Below are elastic constant C12, maximum zone-centre phonon frequency without LO shift, volume per atom and formation energy of 12 crystals that contain magnesium, calculated with LDA using VASP.

| crystal | structure | C12 (GPa) | max. phonon at Γ, no LO shift (cm⁻¹) | volume per atom (Å³) | formation energy (eV/atom) |
|---|---|---|---|---|---|
| MgTiO3 | R-3 | 160.88 | 718 | 9.9 | -3.381 |
| MgHf2ZnO6 | R3 | 169.55 | 680 | 11.1 | -3.280 |
| Mg2VO4 | spinel | 135.97 | 780 | 10.0 | -2.906 |
| MgZn2O3 | P3m1 | 121.93 | 605 | 11.4 | -2.136 |
| MgZn2CdO4 | P3m1 | 110.62 | 623 | 12.4 | -1.882 |
| Mg3ZnSe4 | P4/mmm | 42.51 | 250 | 19.2 | -1.061 |
| Na2Mg3Te4 | P-43m | 23.57 | 282 | 32.2 | -0.796 |
| MgTiB4 | P6/mmm | 50.07 | 907 | 8.8 | -0.625 |
| MgCdPI | P3m1 | 41.14 | 399 | 29.3 | -0.517 |
| Mg2Si | antifluorite | 27.76 | 288 | 20.5 | -0.178 |
| Mg2CdCu | Heusler | 65.74 | 249 | 16.9 | -0.067 |
| MgInGe | half-Heusler | 49.69 | 181 | 23.2 | -0.013 |

On the whole, elastic constant C12 runs against volume per atom: where the volume per atom is larger, the elastic constant C12 tends to be lower. MgHf2ZnO6 and MgTiB4 go against this: MgHf2ZnO6 has the larger volume per atom of the two (11.1 Å³ against 8.8 Å³), yet its elastic constant C12 is higher, 169.55 GPa against 50.07 GPa. With LDA, calculated volumes usually come out slightly small, so the densities are slightly high.